The table lists the minimum optical phonon frequency and elastic constant C33 of 13 crystals that contain boron, calculated with PET-OMAD-S in UPET 0.3.1.

\begin{tabular}{lrrr}
\hline
crystal & structure & min. optical phonon at Γ (cm⁻¹) & C33 (GPa) \\
\hline
B2PN & R3m & 289.45 & 611 \\
InSiB & P6\_3/mmc & -47.38 & 67 \\
AlB2AsP2 & P3m1 & 95.71 & 282 \\
TaMo2B6 & P6/mmm & 89.54 & 350 \\
AlBSbP & P3m1 & 80.58 & 220 \\
B3AsN2 & I-4m2 & 277.64 & 519 \\
SrScB4C4 & P4/m & 119.46 & 177 \\
B2PN & P-4m2 & 400.43 & 491 \\
CaGeBH & P3m1 & 204.71 & 138 \\
InBAs2 & R3m & 58.65 & 179 \\
Ga2BP3 & I-4m2 & 95.48 & 177 \\
InBAsP & R3m & 36.48 & 68 \\
GaBN2 & P3m1 & 255.99 & 646 \\
\hline
\end{tabular}

Crystals with a higher elastic constant C33 mostly have a higher minimum optical phonon frequency as well. The trend fails for TaMo2B6 against CaGeBH. With the higher elastic constant C33 (350 GPa against 138 GPa), TaMo2B6 has the lower minimum optical phonon frequency (89.54 cm⁻¹ against 204.71 cm⁻¹). GaBN2 and B2PN (P-4m2) form one more exception, as GaBN2 has the higher elastic constant C33 of the two (646 GPa and 491 GPa) but a lower minimum optical phonon frequency (255.99 cm⁻¹ and 400.43 cm⁻¹). Imaginary phonon frequencies appear in the table with a negative sign. Where they occur, the structure is not stable in this form. Calculations of this kind leave open whether all these crystals can be made. Some are known only on paper.